Crystals of space group Pmmm that contain oxygen and their calculated density and lattice parameter a

The following values are calculated, not measured: density and lattice parameter a for 8 crystals of space group Pmmm that contain oxygen, obtained with SevenNet-l3i5 in SevenNet. Note that the mean atomic mass column comes from the chemical formula, not from the calculations.

```
crystal     density (g/cm³)  a (Å)  mean atomic mass (u)
TaNbO4F2                5.0  4.132                  47.0
NbV2MoO8                5.0  3.092                  34.9
BaSrCoNiO5              5.8  3.797                  47.0
BaMgZrHfO6              6.0  4.163                  52.7
BaCaZrHfO6              6.2  4.176                  54.3
Si2SnPbO8               6.5  2.966                  42.5
HfNb3O8                 6.5  3.067                  48.8
BaSrZrHfO6              6.6  4.196                  59.1
```

The mean atomic mass and the lattice parameter a broadly rise together. Crystals with a higher mean atomic mass mostly also have a larger lattice parameter a. An exception is HfNb3O8: its mean atomic mass (48.8 u) is higher than that of TaNbO4F2 (47.0 u), yet its lattice parameter a (3.067 Å) is smaller than that of TaNbO4F2 (4.132 Å). Of the crystals listed, 4 contain barium. Their mean lattice parameter a is 4.083 Å, while the others have a mean of 3.314 Å.